Crystals of space group R3m that contain tellurium: calculated volume per atom, band gap and formation energy

The table below lists the volume per atom, band gap and formation energy of 7 crystals of space group R3m that contain tellurium, which I calculated with PBEsol in VASP.

```
crystal,volume per atom (Å³),band gap (eV),formation energy (eV/atom)
Zn4HgTe2Se3,25.74,0.000,-0.450
AlAgTeS,20.23,0.000,-0.367
ZnInAsTe,28.17,0.232,-0.289
Ge4PbTe2Se3,24.75,0.306,-0.220
Zn2CdHgTe4,31.12,0.212,-0.309
ZnPb4Te4Se,30.29,0.185,-0.329
Re3MoTe4S4,21.14,0.000,-0.488
```

There was a general tendency for a higher formation energy to go with a larger band gap.

Some of these crystals exist only on paper, and calculations like these did not tell whether all of them can be made.